### Volume per atom, static permittivity and formation energy across a set of crystals that contain magnesium

In this section we turn to 19 crystals that contain magnesium, whose volume per atom, static permittivity and formation energy were calculated with PBE using VASP 6.6.1 and are set out in the table below.

| crystal | structure | volume per atom (Å³) | static relative permittivity | formation energy (eV/atom) |
|---|---|---|---|---|
| MgGeP2 | I-42d | 22.539 | 12.00 | -0.33 |
| MgZn3Se4 | P-43m | 24.410 | 9.95 | -0.83 |
| MgZn2Se3 | P3m1 | 24.731 | 9.65 | -0.88 |
| Mg2ZnCdSe4 | P-42m | 26.728 | 8.99 | -0.95 |
| Mg4TeSeS2 | P3m1 | 26.552 | 7.62 | -1.21 |
| MgHfN2 | I-42d | 14.248 | 10.01 | -1.31 |
| Mg2ZnCdO4 | Amm2 | 13.971 | 7.61 | -1.90 |
| MgZnO2 | R-3m | 9.894 | 18.26 | -2.01 |
| MgSnO3 | R-3 | 11.700 | 10.96 | -2.09 |
| Mg2Zn2SiGeO8 | Imm2 | 10.222 | 10.92 | -2.13 |
| Mg3ZnO4 | Cm | 12.208 | 6.90 | -2.36 |
| Mg3ZnO4 | Cmmm | 9.737 | 13.74 | -2.37 |
| Mg2ZrGeO6 | R3 | 10.898 | 15.61 | -2.59 |
| Mg2HfGeO6 | R3 | 10.847 | 14.39 | -2.64 |
| MgTiO3 | P4mm | 12.940 | 12.12 | -2.76 |
| Mg2ZrO4 | spinel | 11.778 | 10.06 | -2.99 |
| MgZrO3 | R3c | 11.761 | 20.37 | -3.13 |
| MgHfO3 | R-3 | 11.687 | 14.85 | -3.20 |
| CaMgF4 | P4/mmm | 12.155 | 14.42 | -3.61 |

Comparing the volume per atom with the static permittivity, one finds that a larger volume per atom goes with a lower static permittivity in most of the table. Compare MgZrO3 and Mg3ZnO4 (Cmmm). Although the volume per atom of MgZrO3 is larger (11.761 Å³ against 9.737 Å³), its static permittivity (20.37) is higher than the 13.74 of Mg3ZnO4 (Cmmm).